### The volume per atom and minimum direct gap of crystals that contain magnesium

The table collects calculated volume per atom and minimum direct gap for 10 crystals that contain magnesium. The method was r2SCAN, and the program VASP.

```
crystal     structure  volume per atom (Å³)  minimum direct gap (eV)
CaMgF4         P4/mmm                11.652                      7.2
Mg3Sb2          Pn-3m                28.999                      0.8
Mg5Se2S3          R3m                23.974                      3.4
Mg2As2O7         C2/m                11.802                      4.2
Mg3HgTe2S2       P3m1                28.345                      1.0
MgCd6Te6Se         Cm                34.053                      1.3
Mg6WTeO12         R-3                10.896                      3.9
Mg5SeS4            Cm                23.253                      3.7
MgCd2HgSe4         Cm                28.418                      1.0
Mg4HfTiO8      P222_1                11.139                      4.1
```

On the whole, the volume per atom is smaller where the minimum direct gap is larger, though the tendency is not without exceptions. Compare CaMgF4 with Mg6WTeO12. The minimum direct gap of CaMgF4 is 7.2 eV, that of Mg6WTeO12 3.9 eV, and yet the volume per atom of CaMgF4 (11.652 Å³) is larger than that of Mg6WTeO12 (10.896 Å³).